# Values of formation energy and band gap obtained for crystals that contain tellurium

The table below lists the formation energy and band gap of 8 crystals that contain tellurium, as calculated with PBE in GPAW 26.7.0.

```
crystal,formation energy (eV/atom),band gap (eV)
Ba2Sr2TeSe3 (P4mm),-1.9429,1.875
Na6TeSCl2 (C2),-1.2413,2.095
MgZnTe2 (Cmmm),-0.6221,1.544
Pb4TeSe2S (Pm),-0.4295,1.054
InAgTeO (P3m1),-0.3921,0.000
BiSbTe2Se (Cm),-0.2168,0.363
PbTe (CsCl type),-0.1745,0.000
Hg2TeSe (Fmmm),0.0795,0.000
```

- The formation energy ranged from -1.9429 eV/atom for Ba2Sr2TeSe3 to 0.0795 eV/atom for Hg2TeSe.
- Crystals with a higher formation energy tended to have a smaller band gap.
- Compared with Ba2Sr2TeSe3, Na6TeSCl2 had a higher formation energy, -1.2413 eV/atom against -1.9429 eV/atom, and yet a larger band gap, 2.095 eV against 1.875 eV, contrary to the tendency.

With PBE, band gaps generally come out smaller than those found by measurement.